Table of calculated outward shift of the neighbours and maximum shift of a host atom for point defects in crystals that contain tantalum

Listed below are 13 point defects in crystals that contain tantalum together with their outward shift of the neighbours and maximum shift of a host atom. Each value is the result of a PET-OMat-S calculation performed in UPET.

```
crystal     crystal structure                                                      defect  mean outward shift of neighbours (Å)  max. shift of a host atom (Å)
TaSi3C4                  P3m1                   C vacancy (site 1 of 4), cell of 31 atoms                                 -0.12                           0.15
TaNbVC3                  P3m1                          V-on-Nb antisite, cell of 24 atoms                                 -0.05                           0.07
HfTiTa2Si8                 Pm                  Si vacancy (site 5 of 8), cell of 23 atoms                                 -0.05                           0.36
TaNbAsP                    Cm  P-on-As antisite (next to 2 Nb and 4 Ta), cell of 24 atoms                                 -0.05                           0.05
TaNbAl6                  C2/m  Al vacancy (next to 8 Al, 3 Nb and 1 Ta), cell of 23 atoms                                 -0.04                           0.10
TaNb3Sb4                 Pmm2                         Nb-on-Ta antisite, cell of 32 atoms                                  0.00                           0.01
Ta6CN2                   P312                   N vacancy (site 2 of 2), cell of 26 atoms                                  0.01                           0.04
Ta3CN2                    R32                                 N vacancy, cell of 23 atoms                                  0.02                           0.03
TiTaCN                    R3m                                 N vacancy, cell of 27 atoms                                  0.04                           0.09
ZrTa2C3                 P-3m1         C vacancy (next to 3 Ta and 3 Zr), cell of 23 atoms                                  0.06                           0.08
HfTaNbC3                 I4mm   C vacancy (next to 1 Hf, 1 Nb and 4 Ta), cell of 29 atoms                                  0.10                           0.12
TaNbPdS6                    –            S vacancy (site 5 of 6), sheet, cell of 26 atoms                                  0.18                           0.32
TaSiC2                    R3m                                Si vacancy, cell of 27 atoms                                  0.38                           0.42
```

In this table, the maximum shift of a host atom shows no clear dependence on the outward shift of the neighbours.